We report here the net spin moments per atom of 8 crystals that contain copper, as calculated at the PBEsol level in Quantum ESPRESSO 7.5. The structures were not relaxed in this step but had already been optimised with PBE. The mean atomic mass given in the table is derived from the composition alone and is not a result of the calculations.

```
crystal        structure  mean atomic mass (u)  net moment per atom (μB)
CoCuO2            P4/mmm                 38.62                      0.00
CdCu5O6             P3m1                 43.84                      0.20
AlCo2Cu2          I4/mmm                 54.39                      0.29
TiCu           CsCl type                 55.71                      0.00
CoNiCu2             P3m1                 61.18                      0.57
Co3CuAg2            P3m1                 76.01                      0.84
Cu2Ru       antifluorite                 76.05                      0.60
MnCoCu3Pd3          Pmm2                 77.97                      0.87
```

The net spin moment per atom and the mean atomic mass broadly increase together across the table. CdCu5O6 and TiCu depart from this pattern: with 0.20 μB against 0.00 μB, CdCu5O6 has the larger net spin moment per atom, yet its mean atomic mass of 43.84 u is lower than the 55.71 u found for TiCu.